For 13 point defects in crystals that contain iron, the density of states near the Fermi level and maximum atomic spin moment were calculated with PBE, using FLEUR. The results are given in the following table. Structural relaxation had been carried out separately, with PBEsol, prior to these calculations.

| crystal | crystal structure | defect | DOS within 0.4 eV of the Fermi level (states/eV per atom) | max. spin moment of an atom (μB) |
|---|---|---|---|---|
| Fe3Pt | Cu3Au type | 16.7% Mn | 1.190 | 2.92 |
| FeCoNiPd | Pmmm | 25% Ag | 0.933 | 2.92 |
| Ba2NbFeO6 | P4/mmm | 16.7% N | 0.289 | 2.82 |
| MnFe2Ni5 | Cmmm | 25% Al | 0.937 | 2.78 |
| FeCo | CsCl type | Fe-on-Co antisite, cell of 32 atoms | 0.667 | 2.75 |
| MnFeCo3Ni3 | P4mm | 16.7% Ir | 1.119 | 2.69 |
| Fe6Co3Ni2Pd | Cmmm | 16.7% Ru | 1.095 | 2.64 |
| FeCo7 | P4/mmm | 3.57% Au | 1.112 | 2.59 |
| FeCo3 | Cu3Au type | Fe-on-Co antisite, cell of 32 atoms | 1.144 | 2.56 |
| FeCo5 | P-6m2 | 20% Al | 1.073 | 2.33 |
| Fe2AsCl | – | 25% Te, sheet | 0.586 | 2.23 |
| FeSe | NiAs type | 25% As | 1.003 | 1.52 |
| Mn3Fe3Si2 | P-6m2 | 16.7% Ga | 1.038 | 1.51 |

The density of states near the Fermi level did not follow the maximum atomic spin moment in any recognizable way among these crystals. The density of states near the Fermi level was highest for Fe3Pt with 16.7% Mn, at 1.190 states/eV per atom, and lowest for Ba2NbFeO6 with 16.7% N, at 0.289 states/eV per atom.